Crystals that contain niobium: mean nearest-neighbour distances

This table collects calculated mean nearest-neighbour distances for 11 crystals that contain niobium, obtained with PBE in VASP. The mean atomic mass is taken from the formula, so it is not an output of the calculations.

```
crystal              mean nearest-neighbour distance (Å)  mean atomic mass (u)
Ta3Nb3Sb2 (R-3)                                   2.7173                 133.1
TiNbMo2 (Heusler)                                 2.7678                  83.2
HfTaNbN3 (Imm2)                                   2.1962                  82.4
Hf3Nb2C5 (I4/mmm)                                 2.2646                  78.1
HfNbCo2Si2 (Pmc2_1)                               2.4251                  74.2
ZrHfNb3N5 (Imm2)                                  2.2196                  61.8
Zr3NbN4 (I4/mmm)                                  2.2682                  52.8
TaNbAs2O10 (P4mm)                                 1.7357                  41.7
Sr2ScNbO6 (Pmm2)                                  2.1112                  40.9
ZrNb2Si2N5 (R3m)                                  2.0653                  40.3
ZrNbB4 (Pmmm)                                     2.0280                  37.9
```

The mean nearest-neighbour distance of TiNbMo2, 2.7678 Å, is the largest value in the table, and that of TaNbAs2O10, 1.7357 Å, is the smallest. As a tendency, the mean nearest-neighbour distance increases with the mean atomic mass, so crystals with a higher mean atomic mass mostly show a larger mean nearest-neighbour distance. An exception is HfTaNbN3, whose mean atomic mass of 82.4 u is higher than that of Zr3NbN4 (52.8 u), while its mean nearest-neighbour distance, 2.1962 Å, is smaller than that of Zr3NbN4, 2.2682 Å. The comparison of TaNbAs2O10 and ZrNb2Si2N5 gives one more exception. For TaNbAs2O10, the mean atomic mass is 41.7 u and the mean nearest-neighbour distance is 1.7357 Å, while for ZrNb2Si2N5 they are 40.3 u and 2.0653 Å, so here the higher mean atomic mass comes with a mean nearest-neighbour distance that is smaller.